The table below lists the elastic constant C12 and shear modulus of 14 crystals of three elements, all calculated with PET-OMAD-S in UPET 0.3.1.

```
crystal	C12 (GPa)	shear modulus (GPa)
Ta6AlSb (Pm-3)	102.2	80.0
Ti2Al5W (P4/mmm)	120.5	68.0
Sc2AlN3 (P-3m1)	121.9	148.1
BSi2Sb (I-42d)	54.5	57.4
Ca3GeS (Pm-3m)	2.9	27.5
LiCuS (half-Heusler)	52.3	45.0
RbLuSe2 (R-3m)	18.9	25.0
HfTiN2 (P-6m2)	153.8	149.1
CaTa2O6 (P-31m)	133.8	51.8
Re3As2S3 (P-62m)	187.8	64.5
Ga4AsN3 (P-43m)	102.1	67.5
TiAlW2 (P4/mmm)	187.2	58.5
TaNbN (P3m1)	150.1	88.7
BaFe2As2 (I4/mmm)	31.3	40.0
```

On the whole, the elastic constant C12 goes up with the shear modulus: where the shear modulus is higher, the elastic constant C12 is mostly higher too. An example that does not fit is Sc2AlN3, whose shear modulus of 148.1 GPa is higher than the 64.5 GPa of Re3As2S3, while its elastic constant C12, at 121.9 GPa, is lower than the 187.8 GPa of Re3As2S3. If you separate out the 3 crystals that contain titanium, their mean elastic constant C12 is 153.8 GPa, compared with 87.1 GPa for the rest.